Calculated distance to the site's neighbours and change in volume per atom of point defects in crystals that contain nitrogen

The table reports distance to the site's neighbours and change in volume per atom for 10 point defects in crystals that contain nitrogen. These values were not measured but calculated, with PET-OMAD-S in UPET.

```
crystal    crystal structure                      defect  mean distance to neighbours (Å)  change in volume (%)
Sc5InN6                 P2/m   S-doped, cell of 24 atoms                            2.440                   4.3
TaMoN2                 P-3m1                     12.5% P                            2.353                   6.8
NbMo3CN3                P3m1   S-doped, cell of 32 atoms                            2.322                   2.8
HfMoN2                 P-6m2                      25% Zr                            2.307                   0.4
Ga5AsP2N2                R3m   O-doped, cell of 30 atoms                            2.304                   2.1
Sc3AlInN5               I4mm                       10% C                            2.283                   1.6
Cu3N               ReO3 type   P-doped, cell of 32 atoms                            2.230                   0.2
NbN                NiAs type  Ta-doped, cell of 36 atoms                            2.181                   0.0
Ti2CN                   C2/m                       25% O                            2.177                   0.4
ZrTiN2                  P3m1                     16.7% C                            2.148                   1.1
```

The change in volume per atom is largest for TaMoN2 with 12.5% P (6.8 %) and smallest for Ta-doped NbN (0.0 %). In most cases, the distance to the site's neighbours is larger where the change in volume per atom is larger. Counter to the trend, ZrTiN2 with 16.7% C shows a distance to the site's neighbours of 2.148 Å, which is smaller than the 2.230 Å found for P-doped Cu3N, even though ZrTiN2 with 16.7% C has the larger change in volume per atom (1.1 % against 0.2 %). When the table is divided into the 3 crystals that contain molybdenum and the others, mean changes in volume per atom of 3.3 % and 1.4 % are found, respectively.